**Data for crystals that contain sodium: calculated band gaps**

Listed here are 9 crystals that contain sodium with their band gaps. These are calculated values, obtained with GLLB-SC in GPAW 26.7.0, not measurements. The crystal structures were relaxed beforehand with r2SCAN, a different method from the one used for the values here. The mean atomic mass needs no calculation of this kind, since it is fixed by the formula of each crystal.

```
crystal            band gap (eV)  mean atomic mass (u)
Na2TeO3 (Pma2)             4.664                  36.9
NaAuRe2O8 (I-4)            2.682                  60.0
Na2TaNbO6 (Fm-3m)          4.173                  41.6
Na2Si2O5 (Ccc2)            8.761                  20.2
Na2HgO2 (I4/mmm)           3.965                  55.7
NaNbN2 (R-3m)              2.270                  36.0
NaGaTe2 (I-42d)            2.789                  87.0
NaNbO3 (R-3)               6.754                  32.8
NaIO4 (I4_1/a)             4.715                  35.6
```

Among these crystals the band gap is largest for Na2Si2O5 and smallest for NaNbN2, with values of 8.761 eV and 2.270 eV. As a rule, crystals with a larger band gap have a lower mean atomic mass, though the tendency is not strict. Compare Na2HgO2 with NaNbN2: the band gap of Na2HgO2 is larger (3.965 eV against 2.270 eV), while its mean atomic mass is higher (55.7 u against 36.0 u). This runs against the tendency.